Table of crystals that contain indium with their density, mean nearest-neighbour distance and band gap

Below you'll find density, mean nearest-neighbour distance and band gap for 10 crystals that contain indium. These are calculated values (r2SCAN+D3(BJ), run in the unnamed code). The mean atomic mass isn't a calculated result. It follows directly from the formula.

```
crystal        structure  density (g/cm³)  mean nearest-neighbour distance (Å)  mean atomic mass (u)  band gap (eV)
In4BiSb3            I4mm             7.31                                2.988                   129           0.00
In2Bi2Te3S3           Pm             6.47                                2.746                   113           0.71
In3SbAsP            Pmm2             5.43                                2.618                    95           0.16
AlGa2In3Se3S3         Cm             4.60                                2.476                    70           1.28
Al2In2As3P          Amm2             4.57                                2.465                    67           1.45
ScInS3              P3m1             3.50                                2.460                    51           1.86
BaInIO2             Cmcm             5.37                                2.447                    82           2.90
GaIn2AsP2             Cc             4.98                                2.436                    73           1.06
In2O3               Pbcn             7.53                                2.137                    56           1.63
ZnAlInO4             R3m             5.80                                1.939                    39           2.44
```

The largest band gap here belongs to BaInIO2, at 2.90 eV. The smallest band gap belongs to In4BiSb3, at 0.00 eV. There is a general tendency for the band gap to be smaller where the mean nearest-neighbour distance is larger, with some exceptions.

Al2In2As3P and GaIn2AsP2 go against it. The mean nearest-neighbour distance of Al2In2As3P is larger than that of GaIn2AsP2 (2.465 Å and 2.436 Å), but the band gap of Al2In2As3P is larger: 1.45 eV compared with 1.06 eV. Likewise for BaInIO2 and In2O3, the mean nearest-neighbour distance is larger for BaInIO2 (2.447 Å, compared with 2.137 Å for In2O3), and still the band gap of BaInIO2 is larger (2.90 eV, compared with 1.63 eV). Taking the 3 crystals that contain oxygen as one group, their mean band gap is 2.32 eV, while the other crystals average 0.93 eV.